# Poisson's ratio, transverse speed of sound, elastic constant C33 and elastic constant C12 for crystals of space group I-4m2: calculated values

The table below gives the Poisson's ratio, transverse speed of sound, elastic constant C33 and elastic constant C12 of 15 crystals of space group I-4m2, as calculated with PET-OMAD-S in UPET 0.3.1.

| crystal | Poisson's ratio | transverse speed of sound (km/s) | C33 (GPa) | C12 (GPa) |
|---|---|---|---|---|
| Si4SnC5 | 0.1989 | 5.879 | 346 | 34 |
| Si5Ge3C2 | 0.2634 | 3.999 | 192 | 55 |
| Al2GaAs3 | 0.2661 | 2.944 | 98 | 26 |
| Al3Sb2As | 0.2673 | 2.702 | 80 | 23 |
| AlGa2As2P | 0.2721 | 2.911 | 103 | 28 |
| Ge5C | 0.2732 | 2.895 | 137 | 45 |
| Ga2BSbAs2 | 0.2780 | 2.640 | 125 | 46 |
| Zn3Te2S | 0.2921 | 2.231 | 78 | 22 |
| In3Sb2As | 0.2949 | 1.955 | 62 | 22 |
| BeCd2Te2S | 0.3232 | 1.952 | 74 | 24 |
| In2AgAsSe2 | 0.3499 | 1.738 | 65 | 31 |
| Cd3Te2S | 0.3584 | 1.575 | 54 | 26 |
| ZrGeO4 | 0.3602 | 3.283 | 251 | 105 |
| Mg2CdS3 | 0.3642 | 2.367 | 68 | 36 |
| Hg3Te2S | 0.3752 | 1.246 | 53 | 25 |

Of all crystals listed, Hg3Te2S has the highest Poisson's ratio, at 0.3752, and Si4SnC5 the lowest, at 0.1989. The Poisson's ratio and the transverse speed of sound broadly run in opposite directions: the crystals with a higher Poisson's ratio mostly have a lower transverse speed of sound. This does not hold for ZrGeO4 and Ga2BSbAs2. The Poisson's ratio of ZrGeO4 is higher (0.3602 against 0.2780), but its transverse speed of sound is higher, at 3.283 km/s against 2.640 km/s. When one element is exchanged for heavier members of the same group, as in Zn3Te2S 0.2921, Cd3Te2S 0.3584, Hg3Te2S 0.3752, the Poisson's ratio rises at each step. A mean Poisson's ratio of 0.2452 is found for the 3 crystals that contain carbon, compared with 0.3168 for the rest.

Calculations of this kind do not show whether all of these crystals can be made, and some of them exist only on paper.